**Computed band gap and mean nearest-neighbour distance across crystals of space group Pm-3m that contain fluorine**

For 7 crystals of space group Pm-3m that contain fluorine I computed the band gap and mean nearest-neighbour distance with optB88-vdW in CP2K 2026.2, and the results are collected in the table below. The mean atomic mass in the table is not a calculated result but follows directly from the formula.

| crystal | band gap (eV) | mean atomic mass (u) | mean nearest-neighbour distance (Å) |
|---|---|---|---|
| Li3AgF4 | 0.9 | 25.59 | 2.271 |
| CsLi3F4 | 3.5 | 28.72 | 2.593 |
| Cs3LiF4 | 4.2 | 60.21 | 2.935 |
| Na4Cl3F | 5.1 | 27.16 | 2.732 |
| Na4ClF3 | 5.6 | 23.05 | 2.503 |
| K3LiF4 | 5.7 | 25.03 | 2.583 |
| KLi3F4 | 6.0 | 16.99 | 2.320 |

Cs3LiF4 has the largest mean nearest-neighbour distance in the table at 2.935 Å, while Li3AgF4 has the smallest at 2.271 Å. As a rough rule in this table, the mean atomic mass is higher for crystals whose mean nearest-neighbour distance is larger, although not every pair follows it. One pair that goes against the trend is Na4ClF3 and Li3AgF4. The mean nearest-neighbour distance is 2.503 Å for Na4ClF3 and 2.271 Å for Li3AgF4, while the mean atomic mass is 23.05 u and 25.59 u, so the mean atomic mass of Na4ClF3 is lower despite its larger mean nearest-neighbour distance.